For 13 crystals of space group I-4m2 that contain germanium we calculated the mean nearest-neighbour distance, maximum zone-centre phonon frequency without LO shift and minimum optical phonon frequency with PET-MAD-S 1.6, using UPET 0.3.1, and collected the results in the table below.

```
crystal      mean nearest-neighbour distance (Å)  max. phonon at Γ, no LO shift (cm⁻¹)  min. optical phonon at Γ (cm⁻¹)
W2Ge3C5                                   1.9861                                 761.5                            59.92
Sc2GeTe2S2                                2.7171                                 254.2                          -133.24
GeSb2Te2Se2                               2.9047                                 134.7                          -120.42
GaGeBiS4                                  2.5693                                 259.1                          -190.95
ZrTi2WGe4                                 2.5681                                 313.2                           -82.80
InGeSbS4                                  2.5996                                 274.5                          -210.01
InGeBiSe4                                 2.7128                                 198.3                          -119.72
GeSb2Se4                                  2.8181                                 137.8                          -141.39
GeSb2Te4                                  3.0004                                 119.1                          -117.74
GaInGeS4                                  2.4586                                 328.6                          -154.70
GeSb2Te2S2                                2.8373                                 212.3                          -163.62
YGeSbS4                                   2.7201                                 257.4                          -196.77
ScGeSbTe4                                 2.9482                                 190.8                          -117.31
```

Of the crystals listed, GeSb2Te4 has the largest mean nearest-neighbour distance (3.0004 Å) and W2Ge3C5 the smallest (1.9861 Å). As a rule, the mean nearest-neighbour distance is smaller where the maximum zone-centre phonon frequency without LO shift is higher. This is a tendency, not a strict law. YGeSbS4 and InGeBiSe4 go against this tendency. YGeSbS4 has the higher maximum zone-centre phonon frequency without LO shift of the two (257.4 cm⁻¹ against 198.3 cm⁻¹), yet its mean nearest-neighbour distance (2.7201 Å) is larger than that of InGeBiSe4 (2.7128 Å). The phonon frequencies below follow the usual convention: a negative number denotes an imaginary frequency. Any structure with one is not stable in the form shown.